# Crystals that contain manganese compared by net spin moments per atom

Calculations with PBE in CP2K supplied the net spin moments per atom for the 11 crystals that contain manganese listed here. Relaxation of the crystal structures preceded these calculations and was carried out with PBEsol. The mean atomic mass in the table is not a result of the calculations. It follows directly from the chemical formula.

```
crystal             mean atomic mass (u)  net moment per atom (μB)
LiMg6MnO8 (P4/mmm)                 20.98                      0.25
Mn3SO6 (R3)                        29.29                      0.50
SrCaMn2O6 (P4/mmm)                 33.36                      0.60
MnGeO3 (R-3)                       35.11                      0.00
HfMn6Ge6 (P6/mmm)                  72.61                      0.90
HfNb2MnP2 (Pmn2_1)                 80.20                      0.35
MnFeNiPt (Pmmm)                    91.14                      0.00
MnTe (Cmc2_1)                      91.27                      0.00
MnIrSi (Pnma)                      91.75                      1.17
MnCdTeSe (Cm)                      93.48                      0.00
MnPd6Pt (P4/mmm)                  111.07                      0.58
```

The net spin moment per atom does not appear to follow the mean atomic mass in any recognisable way here. MnFeNiPt and MnIrSi have nearly the same mean atomic mass, 91.14 u and 91.75 u, but clearly different net spin moments per atom: 0.00 μB and 1.17 μB.